**Results for crystals of space group Imm2: shear modulus, product of resistivity and mean free path and bulk modulus**

Using the unnamed code with PBEsol, we obtained the shear modulus, product of resistivity and mean free path and bulk modulus of 8 crystals of space group Imm2, listed in the table below.

| crystal | shear modulus (GPa) | resistivity × mean free path (×10⁻¹⁶ Ω m²) | bulk modulus (GPa) |
|---|---|---|---|
| HfTaNbC3 | 221.07 | 9.77 | 304.9 |
| HfTaWC3 | 215.87 | 8.91 | 327.1 |
| ZrHf2CN2 | 182.43 | 9.19 | 266.0 |
| ZrV2CN2 | 145.18 | 8.80 | 281.5 |
| TiTaWC3 | 225.45 | 8.12 | 336.1 |
| ZrNb2CN2 | 171.03 | 8.61 | 294.6 |
| TaMoN2 | 223.98 | 10.89 | 368.0 |
| ZrTiNbN3 | 161.62 | 7.02 | 292.6 |

- The bulk modulus spans from 266.0 GPa for ZrHf2CN2 to 368.0 GPa for TaMoN2.
- The shear modulus and the bulk modulus tend to move together. Where the shear modulus is higher, the bulk modulus is mostly higher too.
- Compare ZrHf2CN2 and ZrTiNbN3: the shear modulus is 182.43 GPa for ZrHf2CN2 and 161.62 GPa for ZrTiNbN3, while the bulk modulus is 266.0 GPa and 292.6 GPa. Against the tendency, the bulk modulus of ZrHf2CN2 is lower.
- Averaged over the 4 crystals that contain tantalum, the bulk modulus is 334.0 GPa. The remaining crystals average 283.7 GPa.